Worked example: longitudinal speed of sound, minimum direct gap and elastic constant C44 of crystals of space group P4/mmm

The values in the table are not measured but calculated: longitudinal speed of sound, minimum direct gap and elastic constant C44 for 10 crystals of space group P4/mmm, obtained with PBEsol in VASP 6.6.1.

```
crystal,longitudinal speed of sound (km/s),minimum direct gap (eV),C44 (GPa)
ScH2F,7.150,2.002,13
Li4PbSe2I2,3.031,0.791,8
K2PtCl4,2.705,1.850,7
RbHf2InO6,5.833,1.611,48
Rb2PdBr4,2.242,1.307,7
LuBi2BrO4,3.843,1.538,30
NaLaZr2O6,7.144,3.258,56
RbHf2GaO6,6.129,1.800,50
Rb2PtCl4,2.455,1.958,8
YBi2ClO4,4.125,1.527,23
```

On the whole, a higher longitudinal speed of sound goes with a higher elastic constant C44 in this table. Check ScH2F and RbHf2InO6 for yourself. ScH2F has the higher longitudinal speed of sound (7.150 km/s, against 5.833 km/s for RbHf2InO6), yet its elastic constant C44 (13 GPa) is lower than that of RbHf2InO6 (48 GPa). With longitudinal speeds of sound of 7.150 km/s and 7.144 km/s, ScH2F and NaLaZr2O6 are close in longitudinal speed of sound, but their elastic constants C44 (13 GPa and 56 GPa) are not. Looking down the longitudinal speed of sound column, the largest value belongs to ScH2F (7.150 km/s) and the smallest to Rb2PdBr4 (2.242 km/s). Averaged over the 3 crystals that contain chlorine, the longitudinal speed of sound is 3.095 km/s, against 5.053 km/s for the remaining crystals.